## Crystals that contain tin, with calculated Young's modulus and transverse speed of sound

Listed below are 20 crystals that contain tin together with their Young's modulus and transverse speed of sound. The values come from PET-OMat-S calculations performed in UPET.

| crystal | Young's modulus (GPa) | transverse speed of sound (km/s) |
|---|---|---|
| In3CuSn (Cm) | 11.09 | 0.72 |
| K4SnP2 (R-3m) | 18.58 | 1.87 |
| La2MgAu2Sn (P3m1) | 40.32 | 1.32 |
| Ge6SnTe6Se (Cm) | 45.67 | 1.77 |
| GeSn4PbTe6 (C2/m) | 53.56 | 1.81 |
| Sn5Te4S (I4/mmm) | 53.74 | 1.89 |
| In2CoAuSn6 (C2) | 54.73 | 1.59 |
| Sn3PbSe2S2 (P4/mmm) | 60.31 | 1.97 |
| GeSn (P3m1) | 61.79 | 2.17 |
| Co2CuAuSn2 (P-3m1) | 70.29 | 1.50 |
| NiAgSn2 (P-3m1) | 72.23 | 1.82 |
| Si3Ge5SnPb (Cm) | 85.99 | 2.62 |
| SiGe2Sn (P-4m2) | 86.54 | 2.72 |
| Co5AuSn6 (P-3m1) | 99.49 | 2.02 |
| Si5Ge5Sn2 (P3m1) | 102.44 | 3.15 |
| Rh4SnAs (R-3m) | 111.91 | 2.04 |
| MgZnGeSnN4 (P1) | 187.74 | 3.71 |
| Sc6InSnC2 (Fm-3m) | 189.54 | 4.16 |
| Mg2GeSnO6 (R3) | 205.23 | 3.97 |
| Si4SnC5 (Cm) | 359.31 | 6.03 |

The Young's modulus is highest for Si4SnC5 and lowest for In3CuSn, with values of 359.31 GPa and 11.09 GPa respectively. In general, the transverse speed of sound rises with the Young's modulus, though not in every case.

Co2CuAuSn2 and K4SnP2 run counter to this tendency. Co2CuAuSn2 has the higher Young's modulus of the two, 70.29 GPa against 18.58 GPa, but a lower transverse speed of sound, 1.50 km/s against 1.87 km/s. Of the crystals in the table, 4 contain silicon. Their mean Young's modulus is 158.57 GPa, while that of the rest is 83.51 GPa.